# Point defects in crystals that contain phosphorus: outward shift of the neighbours and maximum shift of a host atom

For 18 point defects in crystals that contain phosphorus, the outward shift of the neighbours and maximum shift of a host atom were calculated with PBEsol, using GPAW 26.7.0. The values are given in the table below.

| crystal | crystal structure | defect | mean outward shift of neighbours (Å) | max. shift of a host atom (Å) |
|---|---|---|---|---|
| Al5As4P | I-4 | As-on-Al antisite (next to 3 As and 1 P), cell of 30 atoms | 0.13 | 0.147 |
| In5BP2N4 | P3m1 | In vacancy (site 5 of 5), cell of 35 atoms | 0.17 | 0.169 |
| Al5As2P3 | R3m | Al vacancy (site 2 of 5), cell of 29 atoms | -0.27 | 0.312 |
| Ca3Ag3AsP2 | P-62m | Ag vacancy, cell of 26 atoms | -0.02 | 0.161 |
| Al4AsP3 | Pm | Al vacancy (site 8 of 8), cell of 31 atoms | -0.14 | 0.370 |
| Al6SbAs4P | C222 | Al vacancy (next to 4 As), cell of 23 atoms | -0.11 | 0.217 |
| Al2In2As3P | R3m | As vacancy (next to 4 In), cell of 31 atoms | -0.27 | 0.576 |
| Y3InP4 | Pm-3m | P vacancy (next to 6 Y), cell of 31 atoms | 0.07 | 0.071 |
| SiP2 | Pa-3 | Si-on-P antisite, cell of 24 atoms | 0.01 | 0.025 |
| AlInP2 | R3m | P-on-In antisite, cell of 28 atoms | -0.10 | 0.229 |
| Al2PN | P3m1 | Al-on-P antisite, cell of 36 atoms | -0.02 | 0.542 |
| Al6As5P | P3m1 | As vacancy (site 4 of 5), cell of 47 atoms | -0.25 | 0.539 |
| LiFeP | P4/nmm | P vacancy, cell of 23 atoms | -0.13 | 0.131 |
| Al5InAs5P | Cm | As vacancy (site 5 of 5), cell of 35 atoms | -0.25 | 0.953 |
| GaP | R-3m | Ga-on-P antisite, cell of 28 atoms | 0.08 | 0.099 |
| InB2AsP2 | I-4m2 | B-on-P antisite, cell of 30 atoms | -0.14 | 0.308 |
| TaWMo2P4 | Amm2 | Mo vacancy (site 2 of 2), cell of 23 atoms | -0.06 | 0.079 |
| Ge2PBr | – | P-on-Br antisite, sheet, cell of 32 atoms | -0.42 | 0.451 |

A larger maximum shift of a host atom tends to go with a smaller outward shift of the neighbours in this table. An exception is found in the In vacancy in In5BP2N4 and the Mo vacancy in TaWMo2P4: the In vacancy in In5BP2N4 has the larger maximum shift of a host atom of the two (0.169 Å against 0.079 Å), yet its outward shift of the neighbours is larger than that of the Mo vacancy in TaWMo2P4 (0.17 Å against -0.06 Å). The Al-on-P antisite in Al2PN and the B-on-P antisite in InB2AsP2 constitute a further counterexample. The larger maximum shift of a host atom is obtained for the Al-on-P antisite in Al2PN, at 0.542 Å compared with 0.308 Å for the B-on-P antisite in InB2AsP2. Nevertheless, the outward shift of the neighbours of the Al-on-P antisite in Al2PN (-0.02 Å) is larger than the -0.14 Å calculated for the B-on-P antisite in InB2AsP2. The 9 crystals that contain aluminium have a mean maximum shift of a host atom of 0.432 Å, the others one of 0.166 Å. The As vacancy in Al5InAs5P is found to have the largest maximum shift of a host atom in the table (0.953 Å), while the Si-on-P antisite in SiP2 has the smallest (0.025 Å).